Crystals that contain titanium: calculated refractive index and mean nearest-neighbour distance

Listed are 15 crystals that contain titanium with their refractive index and mean nearest-neighbour distance, as calculated by r2SCAN+D3(BJ)-ATM in the unnamed plane-wave code.

| crystal | long-wavelength refractive index | mean nearest-neighbour distance (Å) |
|---|---|---|
| Sr4TiSnO8 (C2/m) | 2.00 | 2.11 |
| Sr2TiO4 (I4/mmm) | 2.13 | 2.10 |
| SrTiO3 (I4/mcm) | 2.37 | 2.09 |
| BaSrTi2O6 (R3m) | 2.33 | 2.06 |
| BaTiO3 (R3m) | 2.31 | 2.06 |
| TiSnO4 (I-4m2) | 2.20 | 1.98 |
| ZrTiO4 (I-4m2) | 2.25 | 1.98 |
| HfTiO4 (I-4m2) | 2.22 | 1.98 |
| SrCaTi2O6 (R3) | 2.09 | 1.98 |
| TiZnN2 (P3m1) | 3.27 | 1.98 |
| HfTiO4 (I4_1md) | 2.36 | 1.97 |
| ZrTi3N4O2 (Amm2) | 2.67 | 1.90 |
| TiGeO4 (I-4m2) | 2.20 | 1.89 |
| TiO2 (Fd-3m) | 1.73 | 1.81 |
| TiSiO4 (I-4m2) | 2.14 | 1.79 |

Within this set, the refractive index cannot be inferred from the mean nearest-neighbour distance, as no clear relation between them is seen. Although the mean nearest-neighbour distance is almost equal for TiZnN2 and HfTiO4 (I4_1md) (1.98 Å against 1.97 Å), the refractive index differs clearly, at 3.27 and 2.36. At the ends of the range of the refractive index stand TiZnN2 (3.27) and TiO2 (1.73).

These results do not show that every crystal listed can be made. Some of them exist only on paper.